Crystals of space group P4/mmm compared by elastic constant C13, Poisson's ratio and Debye temperature

Below are 11 crystals of space group P4/mmm. For each, elastic constant C13, Poisson's ratio and Debye temperature were computed with EAM in LAMMPS 22 Jul 2025.

| crystal | C13 (GPa) | Poisson's ratio | elastic Debye temperature (K) |
|---|---|---|---|
| Fe4CoPd5 | 159.59 | 0.3559 | 334.4 |
| PdPt | 241.06 | 0.3897 | 266.4 |
| FePd | 156.83 | 0.3567 | 331.2 |
| AlAg | 80.72 | 0.3574 | 274.0 |
| CoNi6Pt | 166.84 | 0.3295 | 384.9 |
| TiTa4Mo5 | 162.66 | 0.3189 | 343.4 |
| Ni3Pd | 133.04 | 0.3283 | 361.8 |
| CoNi2Pd | 136.85 | 0.3408 | 349.0 |
| Cu5Ag | 113.80 | 0.3796 | 253.9 |
| Fe2Co5Ni | 150.19 | 0.3504 | 373.6 |
| Fe6CoNi | 147.88 | 0.3199 | 430.9 |

No crystal in the table exceeds PdPt in elastic constant C13, at 241.06 GPa. None falls below AlAg, at 80.72 GPa. Elastic constant C13 and Debye temperature show no clear relation in this table.